**Computed density and volume per atom of selected crystals with the Heusler structure that contain aluminium**

Calculations with MACE-MPA-0 in MACE supplied the density and volume per atom shown below for 15 crystals with the Heusler structure that contain aluminium. The mean atomic mass is not a calculated result but follows directly from the formula.

| crystal | density (g/cm³) | volume per atom (Å³) | mean atomic mass (u) |
|---|---|---|---|
| Ca2LiAl | 1.726 | 27.430 | 29 |
| LiY2Al | 3.662 | 24.002 | 53 |
| LiAl2Co | 4.004 | 12.424 | 30 |
| TiAl2Co | 4.861 | 13.729 | 40 |
| TiAl2Ru | 5.715 | 14.739 | 51 |
| ZrAlNi2 | 6.798 | 14.386 | 59 |
| Al2NiRu | 6.950 | 12.767 | 53 |
| AlCu2Ru | 8.145 | 13.005 | 64 |
| AlCo2Ru | 8.159 | 12.513 | 61 |
| TaMn2Al | 9.745 | 13.539 | 79 |
| Al2CoIr | 9.874 | 12.828 | 76 |
| AlNi2W | 10.585 | 12.872 | 82 |
| Al2RhIr | 10.660 | 13.595 | 87 |
| NbAlOs2 | 13.824 | 15.026 | 125 |
| AlOs2Mo | 14.705 | 14.211 | 126 |

The density and the volume per atom show no clear relation in this table. The relation used throughout is that density equals mean atomic mass divided by volume per atom. For mass in u and volume in Å³, multiplication by 1.6605 yields g/cm³. Among the entries, 3 crystals contain lithium. Their mean volume per atom is 21.285 Å³, while that of the others is 13.601 Å³.